Using SIESTA 5.4.2 with RPBE, the band gap and lattice parameter a were calculated for 7 crystals with the wurtzite structure, and the table below gives the values.

| crystal | band gap (eV) | a (Å) |
|---|---|---|
| GaSb | 0.00 | 4.456 |
| InN | 0.00 | 3.643 |
| GaN | 1.67 | 3.258 |
| BP | 1.35 | 3.228 |
| AlN | 4.10 | 3.138 |
| SiC | 2.42 | 3.112 |
| BN | 5.45 | 2.563 |

Where the lattice parameter a is larger, the band gap is mostly smaller. Against this trend, GaN has a larger lattice parameter a than BP (3.258 Å and 3.228 Å), but a band gap that is larger, 1.67 eV as opposed to 1.35 eV. The band gap decreases steadily through BN 5.45 eV, AlN 4.10 eV, GaN 1.67 eV, InN 0.00 eV, where a single element descends its group.